### Debye temperature, bulk modulus and shear modulus for a set of elemental crystals

Here are 12 elemental crystals with their Debye temperature, bulk modulus and shear modulus. None of these numbers were measured. They come from Tersoff calculations run in LAMMPS 22 Jul 2025.

```
crystal        elastic Debye temperature (K)  bulk modulus (GPa)  shear modulus (GPa)
C (diamond)                          2317.02               446.2                571.7
C (R-3)                              1817.99               419.5                345.4
Ge (P6_3/mmc)                         383.38                75.8                 58.1
Ge (diamond)                          382.89                75.8                 57.9
Ge (I4/mmm)                           331.86                68.5                 42.1
Si (Ia-3)                             511.55                95.7                 41.8
Si (R-3)                              500.49                91.2                 40.1
Si (I4/mmm)                           507.34                89.1                 39.1
Ge (Ia-3)                             307.79                72.2                 37.7
Si (Cmcm)                             491.77                83.3                 36.3
Ge (Cmcm)                             293.29                62.6                 32.2
Ge (P4_32_12)                         235.49                33.3                 22.0
```

The shear modulus ranges from 22.0 GPa for Ge (P4_32_12) up to 571.7 GPa for C (diamond). Sort the crystals by shear modulus, and the Debye temperature mostly climbs along with it. The tendency does not hold for Ge (diamond) and Si (I4/mmm). With 57.9 GPa against 39.1 GPa, Ge (diamond) has the higher shear modulus, but with 382.89 K against 507.34 K, its Debye temperature is lower.